Table of point defects in crystals that contain chlorine with maximum gap near the Fermi level and maximum atomic spin moment

We calculated the maximum gap near the Fermi level and maximum atomic spin moment of 8 point defects in crystals that contain chlorine. The method was r2SCAN+D3(BJ)-ATM. The calculations ran in the unnamed code.

| crystal | crystal structure | defect | max. gap near the Fermi level (eV) | max. spin moment of an atom (μB) |
|---|---|---|---|---|
| LiCl | rock salt | Mg-doped, cell of 54 atoms | 5.72 | 0.3 |
| AcCl3 | P6_3/m | 25% Sr | 5.70 | 0.1 |
| CaClF | P6_3/mmc | Sc-doped, cell of 24 atoms | 5.15 | 0.5 |
| KClO3 | P2_1/m | Te-doped, cell of 40 atoms | 4.47 | 0.2 |
| LaClO | P4/nmm | S-doped, cell of 48 atoms | 3.14 | 0.7 |
| K2PtCl4 | P4/mmm | K vacancy, cell of 27 atoms | 2.13 | 0.1 |
| ZrPCl | P3m1 | Cl vacancy, +2.4% biaxial strain in the (0001) plane, cell of 26 atoms | 1.33 | 0.1 |
| VClO | Pmmn | Ar interstitial, +1.5% biaxial strain in the (001) plane, cell of 25 atoms | 0.27 | 1.6 |

The mean maximum atomic spin moment is 0.8 μB for the 3 crystals that contain oxygen. It is 0.2 μB for the others. Sort the crystals by maximum atomic spin moment. The maximum gap near the Fermi level then follows no clear trend.